This table covers 15 point defects in crystals that contain silicon. For each crystal it gives the maximum gap near the Fermi level and defect formation energy. The values come from calculations with PBE, run in CP2K.

\begin{tabular}{lrrrr}
\hline
crystal & crystal structure & defect & max. gap near the Fermi level (eV) & defect formation energy (eV) \\
\hline
Si5Sn3 & P-43m & Sn-on-Si antisite (next to 1 Si and 3 Sn), cell of 32 atoms & 0.3 & 0.36 \\
SiGe & Amm2 & Si-on-Ge antisite (next to 1 Ge and 3 Si), −1.2\% biaxial strain in the (100) plane, cell of 32 atoms & 0.4 & -0.10 \\
SiC2 & P3m1 & C vacancy (site 1 of 4), −1.2\% biaxial strain in the (0001) plane, cell of 23 atoms & 0.4 & 2.09 \\
Si7Ge & P-4m2 & O interstitial, −3\% biaxial strain in the (001) plane, cell of 33 atoms & 0.6 & -2.19 \\
SiC & P6\_3mc & C vacancy (site 2 of 2), cell of 31 atoms & 0.7 & 4.05 \\
HfPtSi & half-Heusler & Pt vacancy, cell of 23 atoms & 0.7 & 3.15 \\
Si2Ge & Imm2 & Si-on-Ge antisite, cell of 30 atoms & 0.7 & -0.07 \\
Si3Ge3N8 & Pm & N vacancy (site 1 of 8), cell of 27 atoms & 0.9 & 3.11 \\
Si3SnC4 & P-43m & Sn interstitial, cell of 33 atoms & 0.9 & 10.05 \\
In2Si2O7 & C2/m & O vacancy (site 1 of 3), cell of 32 atoms & 2.3 & 4.59 \\
Si3GeO8 & Pmmm & O vacancy (site 4 of 4), cell of 35 atoms & 2.3 & 6.26 \\
ZrHfSi2O8 & I-4m2 & O vacancy (site 2 of 2), cell of 35 atoms & 2.9 & 5.60 \\
SiGeO4 & Cmmm & O vacancy (next to 1 Ge and 2 Si), cell of 23 atoms & 3.0 & 4.24 \\
TiSiO4 & P-6m2 & O vacancy (next to 2 Si), cell of 35 atoms & 3.3 & 4.97 \\
Mg2SiGeO6 & Cm & O vacancy (next to 1 Ge and 2 Mg), cell of 29 atoms & 3.4 & 3.32 \\
\hline
\end{tabular}

Crystals with a higher defect formation energy mostly have a larger maximum gap near the Fermi level as well. The Sn interstitial in Si3SnC4 and the O vacancy in Mg2SiGeO6 go against this tendency. The defect formation energy of the Sn interstitial in Si3SnC4 is higher, at 10.05 eV against 3.32 eV. Yet its maximum gap near the Fermi level is smaller, at 0.9 eV against 3.4 eV. The maximum gap near the Fermi level ranges from 0.3 eV for the Sn-on-Si antisite in Si5Sn3 to 3.4 eV for the O vacancy in Mg2SiGeO6. 6 crystals in the table contain oxygen. Their mean maximum gap near the Fermi level is 2.9 eV. The mean for the other crystals is 0.6 eV. The defect energies are for neutral defects. The atoms involved are exchanged with the pure elements.